Density of states near the Fermi level, substitution energy and change in volume per atom across aluminium-doped crystals

The table below lists 8 aluminium-doped crystals with their density of states near the Fermi level, substitution energy and change in volume per atom, all calculated with r2SCAN+D3(BJ) in the unnamed code.

| crystal | crystal structure | defect | DOS within 0.4 eV of the Fermi level (states/eV per atom) | substitution energy (eV) | change in volume (%) |
|---|---|---|---|---|---|
| Nb3In | Pm-3n | Al-doped, cell of 32 atoms | 1.21 | -0.695 | -0.8 |
| Nb2PdSe2S4 | C2/m | Al-doped, cell of 45 atoms | 0.15 | -0.591 | 0.5 |
| ZrSnTe4 | P-3m1 | Al-doped, cell of 24 atoms | 0.34 | -0.507 | -1.9 |
| Mg2Ga3Ru | R-3m | Al-doped, cell of 24 atoms | 0.37 | -0.090 | 0.0 |
| Ti2SiGe | Pmmm | Al-doped, −1.2% biaxial strain in the (100) plane, cell of 32 atoms | 0.57 | 0.108 | 0.4 |
| Nb2GaC | P6_3/mmc | Al-doped, cell of 32 atoms | 0.37 | 0.117 | 0.1 |
| Ru2B3 | P6_3/mmc | Al-doped, cell of 40 atoms | 0.22 | 1.574 | 2.4 |
| TiTe2 | CdI2 type | Al-doped, cell of 27 atoms | 0.40 | 1.744 | 0.9 |

Al-doped Ru2B3 has the largest change in volume per atom of the table, 2.4 %. At the other end is Al-doped ZrSnTe4, with -1.9 %. Crystals with a higher substitution energy mostly have a larger change in volume per atom as well, although this is a tendency rather than a strict rule. Compare Al-doped Mg2Ga3Ru with Al-doped Nb2PdSe2S4. Although the substitution energy of Al-doped Mg2Ga3Ru (-0.090 eV) is higher than that of Al-doped Nb2PdSe2S4 (-0.591 eV), the change in volume per atom of Al-doped Mg2Ga3Ru (0.0 %) is smaller than that of Al-doped Nb2PdSe2S4 (0.5 %).

All defects considered here are neutral. Their energies are given for atoms exchanged with the pure elements.